### Results for crystals that contain germanium: mean nearest-neighbour distance, minimum direct gap and formation energy

This entry gives the calculated mean nearest-neighbour distance, minimum direct gap and formation energy for 15 crystals that contain germanium, obtained with LAK in VASP. Unlike the other columns, the mean atomic mass follows directly from the formula, not from the calculations.

| crystal | structure | mean atomic mass (u) | mean nearest-neighbour distance (Å) | minimum direct gap (eV) | formation energy (eV/atom) |
|---|---|---|---|---|---|
| Ti2SiGeO8 | C2/m | 27 | 1.852 | 1.7 | -2.8399 |
| ZrTiGe2O6 | Fm-3m | 38 | 2.142 | 2.0 | -2.2189 |
| K2BaGeO4 | I-4 | 44 | 2.124 | 3.3 | -2.1855 |
| GeSn3O8 | P2 | 46 | 1.971 | 2.2 | -1.9558 |
| K2GeSnO4 | C2 | 42 | 2.067 | 3.1 | -1.7807 |
| GeSnO4 | F-43m | 43 | 1.770 | 2.9 | -1.5797 |
| Ca2LaGeP | P4mm | 65 | 2.821 | 0.4 | -0.5590 |
| MgGeN2 | P3m1 | 31 | 1.892 | 0.8 | -0.5157 |
| Ru4SiGe3 | R3 | 81 | 2.442 | 0.4 | -0.3563 |
| SiGe5 | P3m1 | 65 | 2.467 | 0.7 | 0.0197 |
| Si3Ge5Sn2 | I-4m2 | 68 | 2.523 | 0.5 | 0.1010 |
| SiGeSn2 | P-4m2 | 85 | 2.665 | 0.3 | 0.1189 |
| Si4GeSn | P3m1 | 51 | 2.432 | 0.8 | 0.1426 |
| Si2GeSn | P-4m2 | 62 | 2.506 | 0.8 | 0.1538 |
| HfGe2Sn | R3m | 111 | 2.697 | 0.9 | 0.2376 |

A higher mean atomic mass generally goes along with a larger mean nearest-neighbour distance in this table, although the trend is not strict. GeSn3O8 runs against this trend. Its mean atomic mass is higher than that of ZrTiGe2O6 (46 u against 38 u), yet its mean nearest-neighbour distance is smaller (1.971 Å against 2.142 Å). The table places Ca2LaGeP at the top in mean nearest-neighbour distance with 2.821 Å and GeSnO4 at the bottom with 1.770 Å.